# Results for point defects in crystals that contain oxygen: distance to the site's neighbours and maximum atomic spin moment

Here are the distance to the site's neighbours and maximum atomic spin moment of 12 point defects in crystals that contain oxygen. None of these values is taken from experiment: each comes from my own LDA calculation in the unnamed code.

| crystal | crystal structure | defect | mean distance to neighbours (Å) | max. spin moment of an atom (μB) |
|---|---|---|---|---|
| ZrO2 | P4_2/nmc | P-doped, cell of 24 atoms | 2.64 | 0.3 |
| LaYO3 | P-3m1 | P-doped, cell of 30 atoms | 2.64 | 0.3 |
| ZrGeO4 | F222 | 5% P, +1.5% biaxial strain in the (110) plane | 2.47 | 0.1 |
| MgO | rock salt | 6.25% Au | 2.24 | 0.5 |
| ScAlGaInO6 | R3 | Hg-doped, cell of 40 atoms | 2.21 | 0.2 |
| Zr2HfTiO8 | I-4 | Bi-doped, cell of 48 atoms | 2.16 | 0.1 |
| Al2O3 | R-3c | Er-doped, cell of 40 atoms | 2.15 | 2.8 |
| AlGaIn2O6 | P-6m2 | Zn-doped, cell of 40 atoms | 1.98 | 0.1 |
| CoO | R-3m | Ga-doped, cell of 28 atoms | 1.97 | 2.1 |
| FeCoO4 | – | V-doped, sheet, cell of 36 atoms | 1.88 | 1.7 |
| TaNb2VO10 | Amm2 | 12.5% Ti | 1.86 | 0.1 |
| CaMoO4 | I4_1/a | 25% Ta | 1.86 | 0.1 |

Although V-doped FeCoO4 and CaMoO4 with 25% Ta have nearly equal distances to the site's neighbours, 1.88 Å and 1.86 Å, their maximum atomic spin moments of 1.7 μB and 0.1 μB are clearly different. Sorting the crystals by distance to the site's neighbours does not bring their maximum atomic spin moment into any recognisable order.